The table lists maximum atomic spin moment and formation energy for 12 crystals that contain nickel. All values were calculated with PBEsol in GPAW.

```
crystal    structure  max. spin moment of an atom (μB)  formation energy (eV/atom)
FeNiW2O8          P2                              3.62                       -1.75
TiNi2SnO6         R3                              1.55                       -1.65
Fe3NiB4       Pmn2_1                              1.14                       -0.41
FeNiB           Ima2                              1.83                       -0.29
Ti5NiPb2B       Amm2                              0.22                       -0.23
Fe2Co3Ni3      P-4m2                              2.68                       -0.04
Fe5Co4Ni        Cmmm                              2.71                        0.00
Fe7Co5Ni2       P2/m                              2.71                        0.01
Fe2CoNi         Pmma                              2.46                        0.01
Ni5Cu3          R-3m                              0.41                        0.03
MnNiRhPb       F-43m                              3.55                        0.09
CoNiCu2        I-4m2                              1.53                        0.13
```

Of the crystals in the table, CoNiCu2 has the highest formation energy, at 0.13 eV/atom. The lowest formation energy belongs to FeNiW2O8, at -1.75 eV/atom. No clear link between the maximum atomic spin moment and the formation energy appears in these data.

Averaged over the 5 crystals that contain cobalt, the formation energy is 0.02 eV/atom. Averaged over the others, it is -0.60 eV/atom. The maximum atomic spin moment hardly separates FeNiW2O8 (3.62 μB) from MnNiRhPb (3.55 μB). The formation energy does, at -1.75 eV/atom against 0.09 eV/atom.